# Calculated mean nearest-neighbour distance and band gap of crystals of two elements

For 7 crystals of two elements, the mean nearest-neighbour distance and band gap given here were calculated with revM06, using VASP.

```
crystal     structure  mean nearest-neighbour distance (Å)  band gap (eV)
HgSe         wurtzite                                 2.67            1.2
HgTe         wurtzite                                 2.83            1.4
HgS          wurtzite                                 2.57            1.8
Ca2C     antifluorite                                 2.73            2.2
Mg2C     antifluorite                                 2.33            2.9
Ga2O3            R-3c                                 1.92            6.9
Al2O3            R-3c                                 1.85           10.6
```

The band gap ranges from 1.2 eV for HgSe to 10.6 eV for Al2O3. The mean nearest-neighbour distance and the band gap tend to move in opposite directions: where the mean nearest-neighbour distance is larger, the band gap is mostly smaller. One departure from this pattern concerns HgTe and HgSe. The mean nearest-neighbour distance of HgTe is larger (2.83 Å against 2.67 Å), while its band gap is larger (1.4 eV against 1.2 eV).